Calculations with CHGNet 0.3.0 in the chgnet package were carried out for 10 crystals that contain iodine. The table gives the resulting density and volume per atom. Unlike the other columns, the mean atomic mass is derived from the formula alone and was not calculated.

```
crystal,density (g/cm³),volume per atom (Å³),mean atomic mass (u)
K2IBr (P4/mmm),3.218,36.77,71
Rb2SiI5Br (I4mm),4.127,40.84,101
RbGeI3 (cubic perovskite),4.149,43.13,108
Cs2KScI6 (Fm-3m),3.703,49.84,111
CsMnI3 (P6_3/mmc),4.452,42.42,114
AgI (rock salt),6.623,29.43,117
Cs2KInI6 (Fm-3m),3.836,51.13,118
CsRbPtI6 (F-43m),5.015,43.22,131
Cs2PtI6 (Fm-3m),5.026,44.87,136
CsPbI3 (cubic perovskite),4.545,52.67,144
```

The density ranges from 3.218 g/cm³ for K2IBr to 6.623 g/cm³ for AgI. A higher mean atomic mass mostly goes together with a higher density in this table.

The tendency does not hold for CsPbI3 and AgI: with 144 u the mean atomic mass of CsPbI3 is higher than the 117 u of AgI, while the density of CsPbI3, 4.545 g/cm³, is lower than that of AgI, 6.623 g/cm³. In the case of CsPbI3 and AgI, the heavier atoms of CsPbI3 are more than offset by its volume per atom of 52.67 Å³, compared with 29.43 Å³. As a result, CsPbI3 is the less dense of the two. Averaged over the 3 crystals that contain potassium, the density is 3.586 g/cm³. For the others, the average is 4.848 g/cm³.